# Crystals of three elements compared by volume per atom, density and minimum optical phonon frequency

Each row gives the calculated volume per atom, density and minimum optical phonon frequency of one of 17 crystals of three elements (SevenNet-l3i5, SevenNet).

<table>
<tr><th>crystal</th><th>volume per atom (Å³)</th><th>density (g/cm³)</th><th>min. optical phonon at Γ (cm⁻¹)</th></tr>
<tr><td>Sc4S3O3 (P2/m)</td><td>15.764</td><td>3.41</td><td>-177.07</td></tr>
<tr><td>Ba2As2O5 (P2_1/c)</td><td>18.697</td><td>4.98</td><td>39.42</td></tr>
<tr><td>LiBSe2 (P3m1)</td><td>18.198</td><td>4.01</td><td>81.93</td></tr>
<tr><td>CrMoC2 (Pmm2)</td><td>9.480</td><td>7.53</td><td>134.44</td></tr>
<tr><td>Cu2AuSn (F-43m)</td><td>16.529</td><td>11.12</td><td>65.13</td></tr>
<tr><td>TiMoP2 (Imm2)</td><td>14.864</td><td>5.75</td><td>175.42</td></tr>
<tr><td>MgZn4O5 (Cm)</td><td>12.356</td><td>4.92</td><td>103.48</td></tr>
<tr><td>BaTiTe3 (P3m1)</td><td>33.447</td><td>5.64</td><td>54.84</td></tr>
<tr><td>HfTiN (Pmn2_1)</td><td>13.925</td><td>9.55</td><td>78.43</td></tr>
<tr><td>Zn2Ga2O5 (P6_3/mmc)</td><td>11.381</td><td>5.68</td><td>34.34</td></tr>
<tr><td>Fe2Ni3Ag3 (P4mm)</td><td>13.912</td><td>9.12</td><td>-34.60</td></tr>
<tr><td>Hf3TiO8 (I-42m)</td><td>11.053</td><td>8.91</td><td>32.76</td></tr>
<tr><td>ScTaO4 (P-1)</td><td>11.229</td><td>7.14</td><td>104.78</td></tr>
<tr><td>ZnCu3F8 (Cmmm)</td><td>11.757</td><td>4.80</td><td>29.19</td></tr>
<tr><td>V2MnRu (P4/mmm)</td><td>12.882</td><td>8.31</td><td>146.74</td></tr>
<tr><td>Hf4CN3 (Pmmm)</td><td>11.892</td><td>13.40</td><td>95.59</td></tr>
<tr><td>Zn2Sn2C3 (R3m)</td><td>14.593</td><td>6.57</td><td>-35.59</td></tr>
</table>

These data show no clear trend of minimum optical phonon frequency with density. TiMoP2 has the highest minimum optical phonon frequency in the table, 175.42 cm⁻¹, and Sc4S3O3 the lowest, -177.07 cm⁻¹. Imaginary phonon frequencies appear in the table with a negative sign. Where they occur, the structure is not stable in this form.